**Crystals that contain yttrium, calculated Debye temperature, maximum zone-centre phonon frequency without LO shift and longitudinal speed of sound**

This table covers 10 crystals that contain yttrium. Listed are Debye temperature, maximum zone-centre phonon frequency without LO shift and longitudinal speed of sound, calculated at the PET-OMat-S level with UPET.

| crystal | elastic Debye temperature (K) | max. phonon at Γ, no LO shift (cm⁻¹) | longitudinal speed of sound (km/s) |
|---|---|---|---|
| CeY (R-3m) | 200 | 101.10 | 3.196 |
| YAs (rock salt) | 336 | 164.52 | 5.020 |
| GdYAs2 (R-3m) | 293 | 180.70 | 4.443 |
| Ba4Y2ScGaSe10 (Cm) | 194 | 310.69 | 3.258 |
| YAl8Ru4 (I4/mmm) | 457 | 403.80 | 6.308 |
| YInN2 (Cmmm) | 479 | 527.35 | 6.161 |
| YSc2In2N5 (C2/m) | 556 | 555.33 | 6.864 |
| YSc2AlN4 (Cm) | 718 | 629.85 | 8.294 |
| YNi2P2C (I4/mmm) | 440 | 1109.54 | 6.406 |
| YInB2N4 (Cm) | 402 | 1255.68 | 5.928 |

Maximum zone-centre phonon frequency without LO shift is highest for YInB2N4 (1255.68 cm⁻¹) and lowest for CeY (101.10 cm⁻¹). Longitudinal speed of sound generally follows maximum zone-centre phonon frequency without LO shift: crystals whose maximum zone-centre phonon frequency without LO shift is higher mostly have a higher longitudinal speed of sound. Compare YInB2N4 and YSc2In2N5: YInB2N4 has the higher maximum zone-centre phonon frequency without LO shift (1255.68 cm⁻¹, 555.33 cm⁻¹), yet its longitudinal speed of sound of 5.928 km/s is lower than that of YSc2In2N5, 6.864 km/s. Averaged over the 3 crystals that contain indium, maximum zone-centre phonon frequency without LO shift is 779.45 cm⁻¹. Over the other crystals it is 414.31 cm⁻¹.